For 13 crystals of space group Imm2 I calculated the volume per atom and Debye temperature with PET-OMat-S, running the calculations in UPET. The results are in the table that follows. I did not calculate the mean atomic mass. It comes directly from the chemical formula.

<table>
<tr><th>crystal</th><th>mean atomic mass (u)</th><th>volume per atom (Å³)</th><th>elastic Debye temperature (K)</th></tr>
<tr><td>B3SbAsP</td><td>43.35</td><td>14.57</td><td>617</td></tr>
<tr><td>TaNbMoC3</td><td>67.64</td><td>11.05</td><td>617</td></tr>
<tr><td>TaNbCrC3</td><td>60.31</td><td>10.67</td><td>597</td></tr>
<tr><td>TiVP2</td><td>40.19</td><td>14.39</td><td>573</td></tr>
<tr><td>TaNbWC3</td><td>82.29</td><td>11.06</td><td>563</td></tr>
<tr><td>TaVC2</td><td>63.98</td><td>10.47</td><td>558</td></tr>
<tr><td>TaNbV2O8</td><td>41.98</td><td>11.59</td><td>545</td></tr>
<tr><td>Al5AsP3N</td><td>31.68</td><td>18.73</td><td>521</td></tr>
<tr><td>Ga2InAsP2</td><td>65.19</td><td>23.53</td><td>330</td></tr>
<tr><td>CrFeTe2</td><td>90.76</td><td>20.97</td><td>242</td></tr>
<tr><td>Zn4CdTe4Se</td><td>96.33</td><td>29.55</td><td>207</td></tr>
<tr><td>Cd3Te2Se</td><td>111.90</td><td>34.09</td><td>165</td></tr>
<tr><td>HgPb2Te3</td><td>166.30</td><td>34.79</td><td>117</td></tr>
</table>

Going down a group does not change the Debye temperature in one direction here: TaNbCrC3 597 K, TaNbMoC3 617 K, TaNbWC3 563 K. On the whole, the volume per atom is smaller where the Debye temperature is higher, though not in every case. B3SbAsP and TaVC2 go against this: with 617 K against 558 K, B3SbAsP has the higher Debye temperature, while its volume per atom (14.57 Å³) is larger than that of TaVC2 (10.47 Å³). The mean Debye temperature is 183 K for the 4 crystals that contain tellurium and 547 K for all other crystals here.